Here we compare 13 point defects in crystals that contain arsenic by their distance to the site's neighbours and change in volume per atom. Every value comes from a PBE calculation in GPAW.

```
crystal     crystal structure                                         defect  mean distance to neighbours (Å)  change in volume (%)
FeAs2                    Pnnm                                          25% P                             2.32                −4.157
NbAsP                    C2/m                                          25% W                             2.65                −1.641
BeGeAs2                   R3m                      B-doped, cell of 28 atoms                             2.16                −0.871
Ga3BiAs2                   Cm                     Zn-doped, cell of 24 atoms                             2.57                −0.702
Al2GaAs3                I-4m2                                        16.7% S                             2.48                −0.295
AlGa2As3                 Imm2                     Zn-doped, cell of 30 atoms                             2.47                −0.283
GaAlAs2                 P-4m2                     Ge-doped, cell of 32 atoms                             2.47                 0.277
TaNbAsP                    Pc                                       12.5% Se                             2.64                 0.643
AlGaSbAs                 Pmm2  25% Ti, −3% biaxial strain in the (001) plane                             2.59                 1.155
GaIn2SbAs2               P3m1                     Cd-doped, cell of 24 atoms                             2.75                 1.164
In3SbAs2                   Pm                     Te-doped, cell of 24 atoms                             2.94                 1.389
In4AsP3                  Amm2                     Sb-doped, cell of 32 atoms                             2.77                 1.397
AlGa4As5                  R3m                     Sn-doped, cell of 30 atoms                             2.67                 2.642
```

No crystal here has a change in volume per atom above that of Sn-doped AlGa4As5, 2.642 %, and none falls below that of FeAs2 with 25% P, −4.157 %. Where the distance to the site's neighbours is larger, the change in volume per atom tends to be larger too. The trend does not hold for NbAsP with 25% W and Ge-doped GaAlAs2. The distance to the site's neighbours of NbAsP with 25% W (2.65 Å) exceeds that of Ge-doped GaAlAs2 (2.47 Å), while the change in volume per atom of NbAsP with 25% W (−1.641 %) is smaller than the 0.277 % of Ge-doped GaAlAs2.